**Notes on density, mean nearest-neighbour distance and maximum atomic spin moment in crystals of space group Fmmm**

Below are 8 crystals of space group Fmmm with their density, mean nearest-neighbour distance and maximum atomic spin moment. All values were calculated in the unnamed code at the r2SCAN level.

| crystal | density (g/cm³) | mean nearest-neighbour distance (Å) | max. spin moment of an atom (μB) |
|---|---|---|---|
| Al2Ni3Pt3 | 13.012 | 2.605 | 0.59 |
| Mn2Fe3Pd7 | 9.782 | 2.656 | 4.10 |
| Fe2Co3Ni3 | 8.830 | 2.478 | 3.02 |
| MnFe4Co6Ni4Pd | 8.799 | 2.448 | 3.51 |
| VZn3 | 7.256 | 2.638 | 2.33 |
| NiCu3O4 | 6.210 | 1.886 | 0.64 |
| MnCu3O4 | 5.811 | 1.929 | 3.32 |
| Mn3CuO4 | 5.375 | 1.941 | 3.25 |

- Where the mean nearest-neighbour distance is larger, the density tends to be higher as well.
- Against the trend, VZn3 has a density of 7.256 g/cm³, lower than the 8.830 g/cm³ of Fe2Co3Ni3, even though its mean nearest-neighbour distance of 2.638 Å is larger than the 2.478 Å of Fe2Co3Ni3.
- Mn2Fe3Pd7 has the largest mean nearest-neighbour distance, at 2.656 Å. NiCu3O4 has the smallest, at 1.886 Å.